For 6 crystals of space group P-43m, the table gives the lattice parameter a, bulk modulus and elastic constant C44 that PBE+D3(BJ) calculations in SIESTA 5.4.2 yield.

```
crystal     a (Å)  bulk modulus (GPa)  C44 (GPa)
Na2Cd3Te4  6.6743                  31          1
Mg3Ag2Te4  6.5241                  42          9
Mg3Ag2Se4  6.1300                  49          2
Mg3Ag2S4   5.8585                  54         11
CaZn3O4    4.7273                 106         28
Zn3CdO4    4.6950                 155         50
```

The bulk modulus ranges from 31 GPa for Na2Cd3Te4 to 155 GPa for Zn3CdO4. The crystal that comes first by bulk modulus comes last by lattice parameter a, and so on through the whole table.